The table below lists the minimum direct gap, ionisation energy and electron affinity of 10 films with (110) faces, calculated with r2SCAN in GPAW. The structures used here come from an earlier relaxation with PBE, not with the method used for these values.

```
crystal       crystal structure              film  minimum direct gap (eV)  ionisation energy (eV)  electron affinity (eV)
NaCl(110)             rock salt             8.0 Å                    5.102                   6.673                   1.571
TiSnSe4(110)               Imma             5.3 Å                    0.824                   5.880                   5.179
InP(110)            zinc blende             6.3 Å                    1.359                   5.432                   4.494
SiC(110)            zinc blende  12.4 Å, H-capped                    2.220                   5.270                   3.053
CsI(110)              CsCl type            16.5 Å                    4.060                   5.189                   1.129
GaAs(110)           zinc blende            18.3 Å                    1.021                   5.183                   4.162
GaCuTe2(110)              I-42d             6.5 Å                    1.033                   5.122                   4.441
InCuTe2(110)              I-42d             8.9 Å                    0.929                   4.896                   3.967
ZrGeTe4(110)             Cmc2_1            11.5 Å                    0.633                   4.889                   4.340
CsH(110)              CsCl type            21.8 Å                    3.193                   3.001                   0.378
```

The minimum direct gap ranges from 0.633 eV for ZrGeTe4(110) to 5.102 eV for NaCl(110). Looking down the columns, the crystals with the larger minimum direct gap usually have the smaller electron affinity. InP(110) and InCuTe2(110) go against this. The minimum direct gap of InP(110) is larger (1.359 eV against 0.929 eV), but its electron affinity is larger than that of InCuTe2(110) (4.494 eV against 3.967 eV). On average, the minimum direct gap is 0.865 eV for the 3 crystals that contain tellurium and 2.540 eV for the remaining ones.